For 9 crystals of space group P1 that contain tellurium, the volume per atom, density, Debye temperature and lattice parameter b were calculated with PET-OMAD-S, using UPET, and the results are collected in the following table.

| crystal | volume per atom (Å³) | density (g/cm³) | elastic Debye temperature (K) | b (Å) |
|---|---|---|---|---|
| CdPb3Te2SeS | 28.5 | 8.0 | 173 | 7.487 |
| Te5Se | 30.2 | 6.6 | 145 | 7.035 |
| Zn2Cd3TeSeS3 | 24.6 | 5.2 | 230 | 8.204 |
| Zn4Cd6TeSe3S6 | 24.1 | 5.1 | 232 | 8.152 |
| AlAgSiTeSe3 | 25.3 | 5.0 | 224 | 5.841 |
| AlAgSiTe3Se | 28.2 | 5.3 | 205 | 5.995 |
| ZnCdHg10Te12 | 29.6 | 8.7 | 133 | 8.938 |
| GePbBi2Te5 | 32.9 | 7.5 | 150 | 7.606 |
| Mg2ZnCd2HgTe6 | 32.9 | 5.5 | 161 | 9.071 |

Of the crystals listed, Zn4Cd6TeSe3S6 has the highest Debye temperature (232 K), while ZnCdHg10Te12 has the lowest Debye temperature (133 K). As a rule, though not without exceptions, the Debye temperature is lower for those crystals whose volume per atom is larger. If Mg2ZnCd2HgTe6 is compared with ZnCdHg10Te12, the tendency is seen to be reversed. The volume per atom of Mg2ZnCd2HgTe6 (32.9 Å³) is larger than that of ZnCdHg10Te12 (29.6 Å³), whereas its Debye temperature (161 K) is higher than that of ZnCdHg10Te12 (133 K). The table may be divided into the 6 crystals that contain selenium and the others. The mean Debye temperature is 202 K in the first group and 148 K in the second.